Table of calculated elastic constant C12, volume per atom and Poisson's ratio for crystals that contain copper

The table below lists the elastic constant C12, volume per atom and Poisson's ratio of 19 crystals that contain copper, calculated at the LDA level with SIESTA.

```
crystal,structure,C12 (GPa),volume per atom (Å³),Poisson's ratio
NaCuSe,P4/nmm,21.6,17.588,0.289
Mg2Cu,antifluorite,29.7,19.251,0.404
Al2CuAsTe2,I-4m2,33.9,25.056,0.307
Al2CuAsSe2,I-4m2,40.4,21.514,0.322
TlCuTe2,I-42d,42.9,30.391,0.346
Li2CuPb,F-43m,49.2,15.575,0.265
Li2CuSb,F-43m,53.2,14.875,0.230
Li2CuSn,F-43m,55.1,14.533,0.248
Li2CuGe,F-43m,57.1,12.402,0.218
InCuO2,P6_3/mmc,88.0,13.303,0.398
GaCuO2,P6_3/mmc,88.9,10.618,0.357
LiYCu4,F-43m,91.6,13.928,0.344
Mg3CuO4,Pm-3m,100.8,9.039,0.222
SrHfCu10,P6/mmm,108.4,13.512,0.330
TiAlCu2,Heusler,140.6,12.822,0.314
HfAlCu2,Heusler,143.5,13.950,0.332
Al2CoCu,Heusler,147.8,11.691,0.310
HfCu,CsCl type,158.1,15.615,0.399
CuO,rock salt,189.4,8.812,0.382
```

- The highest elastic constant C12 in the table is found for CuO, at 189.4 GPa, and the lowest for NaCuSe, at 21.6 GPa.
- The elastic constant C12 tends to decrease as the volume per atom increases, so that crystals whose volume per atom is larger mostly show a lower elastic constant C12.
- This trend does not hold for every pair, however. Of HfCu and Li2CuGe, HfCu has the larger volume per atom (15.615 Å³ against 12.402 Å³), yet its elastic constant C12 (158.1 GPa) is higher than that of Li2CuGe (57.1 GPa).
- The 3 crystals that contain hafnium have a mean elastic constant C12 of 136.7 GPa, while the remaining ones average 76.9 GPa.
- The series Li2CuGe 57.1 GPa, Li2CuSn 55.1 GPa, Li2CuPb 49.2 GPa shows an elastic constant C12 that decreases with every step down the group of the changing element.